Using PBEsol as implemented in VASP 6.6.1, we computed the density, formation energy and mean nearest-neighbour distance of 11 crystals of space group P-6m2. The table below summarizes these values.

```
crystal,density (g/cm³),formation energy (eV/atom),mean nearest-neighbour distance (Å)
LaYAu2O4,8.09,-2.24,2.084
Zr2HfN3,9.58,-1.93,2.262
AlGaAg2O4,6.83,-1.69,1.990
TaV2N3,9.77,-1.33,2.092
AlCo6P4,6.99,-0.68,2.241
TiWPS,8.00,-0.60,2.442
ZrPd6Si3Ge3,8.52,-0.46,2.510
GaInBi2Se6,6.36,-0.30,2.673
Ga6CuPt,8.42,-0.12,2.574
Zr3Hf4Al,9.98,-0.09,3.056
InCuAu,12.33,-0.01,2.634
```

The mean nearest-neighbour distance ranges from 1.990 Å for AlGaAg2O4 up to 3.056 Å for Zr3Hf4Al. As a rule, though not without exceptions, a higher formation energy goes along with a larger mean nearest-neighbour distance in this set. The trend does not hold for TaV2N3 and Zr2HfN3. Although the formation energy of TaV2N3, −1.33 eV/atom, is higher than that of Zr2HfN3, −1.93 eV/atom, its mean nearest-neighbour distance is smaller, at 2.092 Å against 2.262 Å.